### Crystals of space group Pm that contain germanium: calculated density, formation energy and volume per atom

The table below lists the density, formation energy and volume per atom of 11 crystals of space group Pm that contain germanium, calculated with SevenNet-0 in SevenNet. Unlike the other columns, the mean atomic mass is determined by the formula alone and is not a result of the calculations.

| crystal | density (g/cm³) | mean atomic mass (u) | formation energy (eV/atom) | volume per atom (Å³) |
|---|---|---|---|---|
| ZrTiSiGe | 5.9 | 59.95 | −0.776 | 17.00 |
| Co2Ni2Si3Ge | 6.6 | 49.02 | −0.483 | 12.32 |
| CoNiSiGe | 7.2 | 54.59 | −0.407 | 12.65 |
| Co5Ni3Si3Ge5 | 7.5 | 57.38 | −0.375 | 12.73 |
| NiPdSiGe | 7.7 | 66.46 | −0.468 | 14.31 |
| CoPdSiGe | 7.9 | 66.52 | −0.502 | 13.94 |
| Ni6Pt2Si7Ge | 8.0 | 63.22 | −0.524 | 13.17 |
| Ni2Pt2Si3Ge | 9.8 | 83.05 | −0.546 | 14.12 |
| NiPd2PtGe4 | 9.9 | 94.64 | −0.424 | 15.86 |
| Pt4Si3Ge3 | 10.4 | 108.25 | −0.482 | 17.33 |
| Ni2Pt2SiGe3 | 10.5 | 94.19 | −0.442 | 14.90 |

The density ranges from 5.9 g/cm³ for ZrTiSiGe to 10.5 g/cm³ for Ni2Pt2SiGe3. For most of the crystals, a higher density goes together with a higher mean atomic mass. An exception is CoNiSiGe: its density (7.2 g/cm³) is higher than that of ZrTiSiGe (5.9 g/cm³), yet its mean atomic mass (54.59 u) is lower than that of ZrTiSiGe (59.95 u). Density equals the mean atomic mass divided by the volume per atom. For ZrTiSiGe, the heavier atoms are outweighed by a volume per atom of 17.00 Å³, compared with 12.65 Å³ for CoNiSiGe, and ZrTiSiGe is therefore the less dense crystal. For the 5 crystals that contain platinum, the mean density amounts to 9.7 g/cm³. The remaining crystals average 7.1 g/cm³.